For this report, the substitution energy and distance to the site's neighbours of 6 oxygen-doped crystals were calculated with r2SCAN using GPAW 26.7.0, and the results are collected in the following table.

```
crystal   crystal structure                     defect  substitution energy (eV)  mean distance to neighbours (Å)
Ge3N4                 I-43d  O-doped, cell of 28 atoms                     -0.32                            1.929
Si3N4                 I-43d  O-doped, cell of 28 atoms                      1.28                            1.824
BN                 wurtzite  O-doped, cell of 36 atoms                      3.45                            1.669
Si3Ge3N8                 Pm  O-doped, cell of 28 atoms                      1.00                            1.875
Si2GeN4                Imma  O-doped, cell of 28 atoms                     -0.47                            2.020
B2PN                  P-4m2  O-doped, cell of 32 atoms                     -2.71                            1.923
```

Of all the crystals in the table, O-doped Si2GeN4 has the largest distance to the site's neighbours at 2.020 Å, while O-doped BN has the smallest distance to the site's neighbours at 1.669 Å. The substitution energy and the distance to the site's neighbours appear to be inversely linked, since a higher substitution energy generally comes with a smaller distance to the site's neighbours in this set. An example that breaks the trend is O-doped Ge3N4, whose substitution energy of -0.32 eV is higher than the -2.71 eV of O-doped B2PN, but whose distance to the site's neighbours of 1.929 Å is larger than the 1.923 Å of O-doped B2PN. Among the 3 crystals that contain germanium, the distance to the site's neighbours averages 1.941 Å, whereas the other crystals average 1.805 Å.

All defects considered here are neutral, and their energies refer to atoms exchanged with the pure elements.